Scope: 14 crystals of space group Pm that contain sulfur. Quantities: mean nearest-neighbour distance and lattice parameter b. Method: rev-vdW-DF2, run in VASP 6.6.1. Unlike the other columns, the mean atomic mass is fixed by the formula alone.

| crystal | mean atomic mass (u) | mean nearest-neighbour distance (Å) | b (Å) |
|---|---|---|---|
| W4Te3Se2S3 | 114 | 2.548 | 3.31 |
| WMo3Te4S4 | 93 | 2.520 | 3.35 |
| NbSn3S8 | 59 | 2.528 | 3.62 |
| ZrHfSn2S8 | 64 | 2.549 | 3.65 |
| GeSnSe2S2 | 69 | 2.542 | 3.66 |
| HfPtSe2S2 | 99 | 2.488 | 3.66 |
| GeSnSe3S | 77 | 2.573 | 3.71 |
| Zr2TeSeS2 | 76 | 2.637 | 3.73 |
| Ga4In4Se7S | 83 | 2.527 | 3.89 |
| MnGe3Se3S | 68 | 2.617 | 3.89 |
| Ge7SnTe2Se5S | 82 | 2.615 | 4.00 |
| Cd2Ge2Te2SeS | 92 | 2.746 | 4.11 |
| Sn4TeSe2S | 99 | 2.763 | 4.21 |
| Sn4Te7S | 117 | 2.839 | 4.28 |

Of all entries, Sn4Te7S has the largest lattice parameter b (4.28 Å). The smallest belongs to W4Te3Se2S3 (3.31 Å). Sorting by mean nearest-neighbour distance shows a tendency: a larger mean nearest-neighbour distance is usually paired with a larger lattice parameter b. The tendency does not hold for W4Te3Se2S3 and HfPtSe2S2. Although W4Te3Se2S3 has the larger mean nearest-neighbour distance, 2.548 Å against 2.488 Å, its lattice parameter b of 3.31 Å is smaller than the 3.66 Å of HfPtSe2S2.